# The substitution energy and distance to the site's neighbours of tin-doped crystals

For 11 tin-doped crystals, the following table gives the substitution energy and distance to the site's neighbours as calculated with PBEsol in VASP 6.6.1.

| crystal | crystal structure | defect | substitution energy (eV) | mean distance to neighbours (Å) |
|---|---|---|---|---|
| AlGaCu2O4 | P-3m1 | Sn-doped, −1.2% biaxial strain in the (0001) plane, cell of 32 atoms | 6.5 | 2.0588 |
| Ga2InN3 | P6_3mc | Sn-doped, cell of 36 atoms | 1.9 | 2.1138 |
| ZrTiCN | R3m | Sn-doped, cell of 28 atoms | 5.8 | 2.2712 |
| Y3InN4 | R-3m | Sn-doped, cell of 32 atoms | 4.5 | 2.3317 |
| HfTiCO | R3m | Sn-doped, cell of 28 atoms | 4.6 | 2.3994 |
| Al4SbP3 | P-43m | Sn-doped, cell of 32 atoms | 1.6 | 2.5657 |
| Al3Pd4Ge | R3 | Sn-doped, cell of 32 atoms | 0.2 | 2.6874 |
| AlGa2Sb2As | Imm2 | Sn-doped, cell of 30 atoms | 1.0 | 2.7780 |
| Al2GaIn2Sb5 | Imm2 | Sn-doped, cell of 30 atoms | 0.7 | 2.8549 |
| Zr2CuSb3 | P-4m2 | Sn-doped, cell of 24 atoms | 0.7 | 2.8653 |
| Ti3Sb | Pm-3n | Sn-doped, cell of 32 atoms | 0.3 | 2.8982 |

If you sort the crystals by substitution energy, the distance to the site's neighbours generally falls as you go, if not at every single step. Not every crystal fits, though. Sn-doped Zr2CuSb3 has a higher substitution energy than Sn-doped Al3Pd4Ge (0.7 eV against 0.2 eV), yet a larger distance to the site's neighbours (2.8653 Å against 2.6874 Å).